# Crystals that contain silicon: calculated density of states near the Fermi level and density

I ran SG4 calculations in VASP 6.6.1 for 6 crystals that contain silicon, and the table gives the density of states near the Fermi level and density that came out of them.

```
crystal     structure  DOS within 0.2 eV of the Fermi level (states/eV per atom)  density (g/cm³)
SiGe             Iba2                                                        0.2            4.409
ZrTa3Si3Ge         Pm                                                        0.5           10.395
CuSiP2          I-42d                                                        0.5            3.668
BaSi2       CdI2 type                                                        0.4            4.440
ZrTi3Si3Ge         Pm                                                        0.4            5.242
ZrHf3Si3Ge         Pm                                                        0.3            9.544
```

The density of SiGe (4.409 g/cm³) is close to that of BaSi2 (4.440 g/cm³). Their densities of states near the Fermi level, however, differ clearly, at 0.2 states/eV per atom and 0.4 states/eV per atom. As far as this table goes, the density of states near the Fermi level does not follow the density in any recognisable way.